The table below lists the lattice parameter a, formation energy, band gap and density of states near the Fermi level of 7 crystals of space group Fm-3m that contain magnesium. All values were calculated with PBEsol in the unnamed code.

```
crystal     a (Å)  formation energy (eV/atom)  band gap (eV)  DOS within 0.2 eV of the Fermi level (states/eV per atom)
YMg3        7.257                     -0.0896           0.00                                                      0.469
LaMg3       7.428                     -0.1300           0.00                                                      0.526
CaMg3       7.415                     -0.0636           0.00                                                      0.595
Sr2MgReS6   9.502                     -1.0398           0.00                                                      0.646
SrMg3       7.617                     -0.0338           0.00                                                      0.689
Mg2CdWTe6  10.871                      0.3982           0.00                                                      0.993
Mg2Sc6O     9.003                     -0.6853           0.00                                                      1.074
```

In most cases, a larger lattice parameter a goes together with a higher density of states near the Fermi level. The trend does not hold for LaMg3 and CaMg3. Although LaMg3 has the larger lattice parameter a of the two (7.428 Å against 7.415 Å), its density of states near the Fermi level is lower than that of CaMg3 (0.526 states/eV per atom against 0.595 states/eV per atom). Of all entries, Mg2CdWTe6 shows the largest lattice parameter a, at 10.871 Å, while YMg3 shows the smallest lattice parameter a, at 7.257 Å.